The table lists 19 crystals that contain boron with their volume per atom and density. All values come from PBE calculations run in VASP.

| crystal | structure | volume per atom (Å³) | density (g/cm³) |
|---|---|---|---|
| Al2GaBBi4 | P3m1 | 30.208 | 6.7 |
| GaBSbP | Pmm2 | 19.434 | 5.0 |
| Al2In2BN5 | R3m | 11.798 | 5.1 |
| ScAl2BP4 | P3m1 | 19.703 | 2.5 |
| CoW2B2 | Immm | 10.348 | 14.4 |
| Al2In3BN6 | Cm | 12.327 | 5.5 |
| K2ZrB2O6 | R-3m | 13.424 | 3.2 |
| YGa2BN4 | Pm | 11.464 | 5.3 |
| CoB | Cmcm | 7.800 | 7.4 |
| Al3InB2N6 | P3m1 | 9.944 | 4.2 |
| Al2BN3 | Cmc2_1 | 8.877 | 3.3 |
| Al4Ga3BN8 | Pm | 10.456 | 4.4 |
| AlB3N4 | P3m1 | 7.106 | 3.4 |
| ZrTiB4 | Immm | 9.496 | 5.3 |
| VB2 | P6_3/mmc | 8.375 | 4.8 |
| MgTiB4 | Immm | 9.023 | 3.5 |
| TaB2 | P6/mmm | 9.236 | 12.1 |
| Sc4InB2N7 | Cm | 11.841 | 4.2 |
| InBN2 | Pmmn | 12.021 | 5.3 |

In the table, Al2GaBBi4 has the largest volume per atom. That value is 30.208 Å³. At the other end sits AlB3N4, with 7.106 Å³. Sorting by volume per atom does not sort the density. The two look unrelated in this set of crystals. We can write density as mass per atom over volume per atom. In u and Å³, that ratio needs a factor of 1.6605. Then it comes out in g/cm³. Take the 4 crystals that contain gallium as one group. Their volume per atom averages 17.890 Å³. Everything else averages 10.755 Å³.